### Calculated values for crystals of four elements: transverse speed of sound, shear modulus and Poisson's ratio

For 19 crystals of four elements, the transverse speed of sound, shear modulus and Poisson's ratio were computed with UPET using PET-OMat-S. The values are collected in the table below. Some of the crystals considered here exist only on paper. The calculations say nothing about whether each can be made.

| crystal | structure | transverse speed of sound (km/s) | shear modulus (GPa) | Poisson's ratio |
|---|---|---|---|---|
| TaWCN | Pmm2 | 4.050 | 246.75 | 0.2223 |
| Ta3Nb3C2N4 | Pmm2 | 4.178 | 193.95 | 0.2409 |
| Ti2TaC2N | P-3m1 | 4.442 | 165.50 | 0.2413 |
| Ta2WCN2 | Pm | 3.380 | 161.46 | 0.2786 |
| HfTiVN3 | P-3m1 | 3.937 | 135.75 | 0.2678 |
| Si5GeSnC5 | P3 | 5.522 | 128.92 | 0.1801 |
| ZrHfCrN3 | I4mm | 3.764 | 128.24 | 0.2664 |
| ZrHf2TaN4 | Cmmm | 3.085 | 117.59 | 0.3104 |
| HfSi4GeN8 | I-4 | 4.147 | 88.48 | 0.3157 |
| Al6Co3AgIr2 | P-3m1 | 2.522 | 55.51 | 0.3505 |
| Al3BAs2P2 | Fmm2 | 4.127 | 55.02 | 0.2400 |
| ZnCdNi4O8 | I-4 | 2.815 | 46.83 | 0.3433 |
| HfTiCuSb3 | Pmm2 | 2.254 | 44.16 | 0.2910 |
| Fe8Co4NiPd3 | Pmm2 | 1.860 | 30.84 | 0.3669 |
| Sr2Au3PdGe4 | Ibam | 1.578 | 22.16 | 0.3511 |
| Zn2HgTe2Se | I-4m2 | 1.786 | 19.76 | 0.2968 |
| Cu6HS2Cl | C2 | 1.730 | 16.66 | 0.4045 |
| RbSr3AsSe2 | P4/mmm | 2.045 | 15.31 | 0.2684 |
| Mg2Cd2TeSe3 | C2 | 1.852 | 15.15 | 0.3392 |

- At the upper end of the shear modulus values stands TaWCN with 246.75 GPa. The lower end is held by Mg2Cd2TeSe3, with 15.15 GPa.
- The table shows a general tendency for the transverse speed of sound to rise with the shear modulus, even if individual crystals depart from it.
- Counter to this trend, the shear modulus of TaWCN (246.75 GPa) is higher than that of Si5GeSnC5 (128.92 GPa), and yet the transverse speed of sound of TaWCN (4.050 km/s) is lower than that of Si5GeSnC5 (5.522 km/s).
- Another departure concerns Ta2WCN2, whose shear modulus of 161.46 GPa is higher than the 88.48 GPa of HfSi4GeN8. Even so, the transverse speed of sound of Ta2WCN2 (3.380 km/s) is lower than that of HfSi4GeN8 (4.147 km/s).
- The crystals Si5GeSnC5 and ZrHfCrN3 have nearly the same shear modulus (128.92 GPa and 128.24 GPa), yet they differ clearly in transverse speed of sound, with 5.522 km/s and 3.764 km/s.